Crystals of space group P-62m: linear thermal expansion coefficient at 300 K and lattice parameter c

The table lists the linear thermal expansion coefficient at 300 K and lattice parameter c of 9 crystals of space group P-62m, all calculated with PET-OMAD-S in UPET 0.3.1.

```
crystal  linear thermal expansion at 300 K (×10⁻⁶/K)  c (Å)
Na5Mg                                          47.06  5.849
NaLi5                                          30.01  5.146
Mg5Cd                                          26.18  5.076
NaMg5                                          25.58  5.222
NaCaP                                          21.68  4.279
NaSrP                                          18.87  4.447
SrAs                                           15.71  6.100
BaNaP                                          15.55  4.633
SrP                                            13.38  5.951
```

Of all entries, Na5Mg shows the largest linear thermal expansion coefficient at 300 K and SrP the smallest, with 47.06 ×10⁻⁶/K and 13.38 ×10⁻⁶/K respectively. The linear thermal expansion coefficient at 300 K gives no clear indication of the lattice parameter c here. Of the entries, 3 contain magnesium, and their mean linear thermal expansion coefficient at 300 K is 32.94 ×10⁻⁶/K, compared with 19.20 ×10⁻⁶/K for the remaining crystals. Although the linear thermal expansion coefficient at 300 K of SrAs (15.71 ×10⁻⁶/K) is close to that of BaNaP (15.55 ×10⁻⁶/K), the lattice parameters c are clearly apart, 6.100 Å and 4.633 Å.